Calculations with PW91, performed in ABINIT, yield the band gap, effective hole mass and effective electron mass of the 9 crystals of four elements listed below. Before these calculations, the structures were relaxed with PBEsol. Unlike the other columns, the mean atomic mass is obtained from the formula and not from calculation.

```
crystal     structure  mean atomic mass (u)  band gap (eV)  hole mass (mₑ)  electron mass (mₑ)
MgZn2CdTe4         Cm                    97            1.2            0.25               0.103
Mg2ZnCdTe4       P3m1                    92            1.2            0.32               0.125
ScGaInN3         P3m1                    45            1.6            0.68               0.375
Mg2ZnCdS4        P3m1                    44            2.0            0.59               0.207
KNa2BiF6        Fm-3m                    41            3.3            1.76               1.379
MgZn2CdSe4         Cm                    73            1.3            0.30               0.112
CsRbGe2Cl6     P4/mmm                    58            0.6            0.07               0.138
ScAlInN3         P3m1                    38            1.7            0.72               0.543
AlIn3As2P2         Cm                    73            0.6            0.12               0.053
```

With respect to the effective electron mass, the extremes are KNa2BiF6 at 1.379 mₑ and AlIn3As2P2 at 0.053 mₑ. The effective electron mass and the mean atomic mass tend to move in opposite directions across the table. A counterexample is provided by Mg2ZnCdTe4 and AlIn3As2P2. The effective electron mass is 0.125 mₑ for Mg2ZnCdTe4 and 0.053 mₑ for AlIn3As2P2, so that of Mg2ZnCdTe4 is larger. The mean atomic mass is 92 u for Mg2ZnCdTe4 and 73 u for AlIn3As2P2, so that of Mg2ZnCdTe4 is higher. The mean effective electron mass is 0.137 mₑ over the 4 crystals that contain cadmium and 0.498 mₑ over the remaining ones.

Calculations of this kind do not establish whether all of these crystals can be made. Some of them exist only on paper.